### Volume per atom and formation energy of crystals of space group Pmm2 from calculation

This table holds calculated values, not measured ones: the volume per atom and formation energy of 15 crystals of space group Pmm2, obtained with WC in SIESTA. The column for mean atomic mass needs no calculation. It follows from the formula of each crystal. These calculations cannot tell us whether every one of these crystals can actually be made. Some are known only on paper.

```
crystal,mean atomic mass (u),volume per atom (Å³),formation energy (eV/atom)
TiNbW2C4,69.6,10.71,-0.211
HfWO5,63.2,14.11,-2.657
Ti3Zn,52.2,15.94,-0.044
Sr2LaTaO6,59.1,16.94,-3.198
Ag3Au3Sn2,144.0,18.54,-0.040
Ga3As2P,65.0,22.20,-0.342
Ge4TeSe2S,76.0,23.28,-0.232
GaIn3As3N,81.6,23.51,-0.078
BaNiTeS,88.9,24.57,-1.041
GaIn3As3P,83.7,26.47,-0.214
SnPb3Se2S2,120.3,27.11,-0.589
GaIn3As4,89.2,27.31,-0.232
Sn4TeSe2S,99.1,27.60,-0.441
GaInSbAs,95.3,28.94,-0.145
Pb4TeSe2S,143.3,29.60,-0.531
```

Of all the crystals here, Ag3Au3Sn2 has the highest formation energy (−0.040 eV/atom), while Sr2LaTaO6 has the lowest (−3.198 eV/atom). Knowing the mean atomic mass of a crystal in this table tells me little about its formation energy. The series Ge4TeSe2S −0.232 eV/atom, Sn4TeSe2S −0.441 eV/atom, Pb4TeSe2S −0.531 eV/atom differs in a single element, taken from successive rows of one group, and the formation energy shrinks from each member to the next.